## Band gaps of crystals of space group Cm

This table contains 8 crystals of space group Cm. Their band gaps were computed with r2SCAN in GPAW. The crystal structures had previously been relaxed with PBEsol. Unlike the other columns, the mean atomic mass is derived directly from the formula rather than calculated.

| crystal | mean atomic mass (u) | band gap (eV) |
|---|---|---|
| AlGa2InO6 | 38 | 3.0 |
| SiGeP2 | 41 | 0.0 |
| InAlN2 | 42 | 1.9 |
| Al7Ga2As6P3 | 48 | 1.7 |
| Si2GeSn | 62 | 0.5 |
| Zr2SiGe3 | 71 | 0.0 |
| Ga5In2Sb5As2 | 95 | 0.0 |
| ScNbSi2Te8 | 101 | 0.0 |

Crystals that contain aluminium, 3 in number, average 2.2 eV in band gap, while the remaining crystals average 0.1 eV. In most cases, the mean atomic mass is lower where the band gap is larger. One departure is seen for Si2GeSn, whose band gap of 0.5 eV is larger than the 0.0 eV of SiGeP2, while its mean atomic mass of 62 u is higher than the 41 u of SiGeP2.